For 7 crystals of three elements, elastic constant C13, maximum zone-centre phonon frequency without LO shift, elastic constant C12 and density were calculated with SevenNet-l3i5 using SevenNet. The results are given below.

```
crystal   structure  C13 (GPa)  max. phonon at Γ, no LO shift (cm⁻¹)  C12 (GPa)  density (g/cm³)
LiCuBr2      P4/mmm      30.62                                   193         24              4.8
In6AsN5        P31m      70.59                                   499         82              6.5
SiGe3C2    P6_3/mmc      76.79                                   307         97              5.6
Co2Ni2Pd       R-3m     108.89                                   322        138              9.6
HfNb3O8       P-42m      98.50                                   628        159              7.3
LuCo4P2    P4_2/mnm     161.85                                   364        158              9.1
Al2InSb3       P3m1      28.31                                   269         33              4.6
```

Of all entries, LuCo4P2 has the highest elastic constant C13, 161.85 GPa, and Al2InSb3 the lowest, 28.31 GPa. On the whole, density follows elastic constant C13. Entries with a higher elastic constant C13 mostly show a higher density. SiGe3C2 and In6AsN5 deviate from this tendency. SiGe3C2 has the higher elastic constant C13 of the two (76.79 GPa against 70.59 GPa), yet its density is lower than that of In6AsN5 (5.6 g/cm³ against 6.5 g/cm³).